Below are calculated values for 6 crystals that contain yttrium. The table gives the formation energy and maximum atomic spin moment, computed with PBE in VASP 6.6.1.

```
crystal      structure  formation energy (eV/atom)  max. spin moment of an atom (μB)
CeY               R-3m                       0.097                              0.71
Y3MnCo            Pnnm                      -0.010                              2.62
Y2VB2         P4_2/mnm                      -0.063                              0.00
Y8Co5C12          C2/m                      -0.289                              0.00
Y16Zn3AlNi4        R3m                      -0.298                              0.00
YAl8Fe4         I4/mmm                      -0.432                              1.47
```

The data give no clear trend between the maximum atomic spin moment and the formation energy. The formation energy ranges from -0.432 eV/atom for YAl8Fe4 to 0.097 eV/atom for CeY.